# Shear modulus and volume per atom of crystals of space group R-3m

The data set covers 15 crystals of space group R-3m. For each of them the table gives the shear modulus and volume per atom, calculated with MACE-MPA-0 in MACE.

| crystal | shear modulus (GPa) | volume per atom (Å³) |
|---|---|---|
| Zn2TeSe | 28 | 21.48 |
| Li | 5 | 19.97 |
| Al4Ga3Tl | 9 | 19.12 |
| LaZnPO | 48 | 18.64 |
| Nb3Al | 56 | 17.61 |
| TiNiSi4 | 64 | 14.78 |
| Li2ScTaCo4 | 53 | 13.02 |
| Zn2HgO3 | 31 | 12.66 |
| Ni4Pd | 88 | 11.98 |
| Zr4MoN5 | 101 | 11.92 |
| ZrTaNb2N4 | 73 | 11.34 |
| ScZn2Al3O8 | 86 | 10.39 |
| HfCrC2 | 160 | 10.17 |
| Ti3V2CN4 | 127 | 9.38 |
| Al2RuB6 | 49 | 8.43 |

The shear modulus ranges from 5 GPa for Li up to 160 GPa for HfCrC2. The volume per atom and the shear modulus tend to run against each other: where the volume per atom is larger, the shear modulus is mostly lower. This does not hold for Ni4Pd and Al2RuB6: Ni4Pd has the larger volume per atom of the two, 11.98 Å³ against 8.43 Å³, and still the higher shear modulus, 88 GPa against 49 GPa. I see the same kind of exception for Nb3Al and Zn2HgO3. With 17.61 Å³, Nb3Al has a larger volume per atom than Zn2HgO3 with 12.66 Å³, but its shear modulus of 56 GPa is higher than the 31 GPa of Zn2HgO3. The 3 crystals that contain nitrogen have a mean shear modulus of 100 GPa, the others one of 56 GPa.